**Table: distance to the site's neighbours and change in volume per atom of point defects in crystals that contain carbon**

Here we look at 8 point defects in crystals that contain carbon. For each one the table gives distance to the site's neighbours and change in volume per atom, calculated with PET-OMAD-S using UPET 0.3.1.

| crystal | crystal structure | defect | mean distance to neighbours (Å) | change in volume (%) |
|---|---|---|---|---|
| HfTi3C3N | R3m | 16.7% Pb | 2.56 | 7.90 |
| SiGe3C4 | Cm | 16.7% Sb | 2.10 | 1.79 |
| Si3GeC4 | P3m1 | B-doped, cell of 32 atoms | 1.93 | 1.38 |
| Hf2Ti2WC5 | R3m | 6.67% B | 2.27 | 0.71 |
| TiTaNb2C4 | P2/m | 12.5% Hf | 2.24 | 0.68 |
| GaMo2C | P6_3/mmc | 12.5% N | 2.10 | -0.23 |
| Zr5C2N3 | R-3m | 20% Hf | 2.24 | -0.64 |
| HfNbC2 | P4/mmm | Ti-doped, cell of 32 atoms | 2.21 | -1.17 |

Put the distance to the site's neighbours column next to the change in volume per atom column and no pattern appears. In this set there is no clear link between them. Of all the crystals here, HfTi3C3N with 16.7% Pb has the largest distance to the site's neighbours, with 2.56 Å. The smallest distance to the site's neighbours is found for B-doped Si3GeC4, with 1.93 Å. Averaged over the 3 crystals that contain titanium, the distance to the site's neighbours is 2.36 Å. Averaged over all other crystals, it is 2.12 Å.